### Table of minimum direct gaps for crystals that contain germanium

The table lists minimum direct gaps for 6 crystals that contain germanium, calculated at the PBEsol+SOC level with VASP. The geometries were relaxed with r2SCAN prior to these calculations. Mean atomic masses are taken from the formulas, not from the calculations.

```
crystal  structure  mean atomic mass (u)  minimum direct gap (eV)
TiGeO4       I-4m2                 30.75                    2.599
SiGe6O8      F-43m                 39.46                    2.540
AlGeP         P3m1                 43.53                    0.930
Ge2TeS          Cm                 76.23                    0.536
SiGe          R-3m                 50.36                    0.390
SiGe4        I-4m2                 63.72                    0.202
```

Among these crystals, the largest minimum direct gap belongs to TiGeO4 and the smallest minimum direct gap to SiGe4. In general, the mean atomic mass is lower where the minimum direct gap is larger. Ge2TeS and SiGe go against this tendency: Ge2TeS has the larger minimum direct gap (0.536 eV against 0.390 eV), yet its mean atomic mass is higher (76.23 u against 50.36 u).